The table lists density and formation energy for 11 crystals of space group Aem2. All values were calculated with r2SCAN in VASP.

| crystal | density (g/cm³) | formation energy (eV/atom) |
|---|---|---|
| In2HgTe4 | 6.1 | -0.397 |
| CdAg2SiTe4 | 5.6 | -0.147 |
| CdSnAs2 | 5.5 | -0.177 |
| Ga2CuAgSe4 | 5.5 | -0.508 |
| GaInAs2 | 5.4 | -0.412 |
| CdGeAs2 | 5.4 | -0.118 |
| Cd2SiSnAs4 | 5.3 | -0.176 |
| Al2CuAgTe4 | 5.2 | -0.388 |
| CuAg2AsS4 | 4.8 | -0.111 |
| MgSnSeC | 4.6 | 0.031 |
| LaMgAlO4 | 4.6 | -3.200 |

The density and the formation energy vary independently of each other in this set, as far as can be seen. At 0.031 eV/atom, the formation energy of MgSnSeC is the highest in the table. The lowest is that of LaMgAlO4, at -3.200 eV/atom.

It is not shown by calculations of this kind that all these crystals can be made. Some have only been described on paper.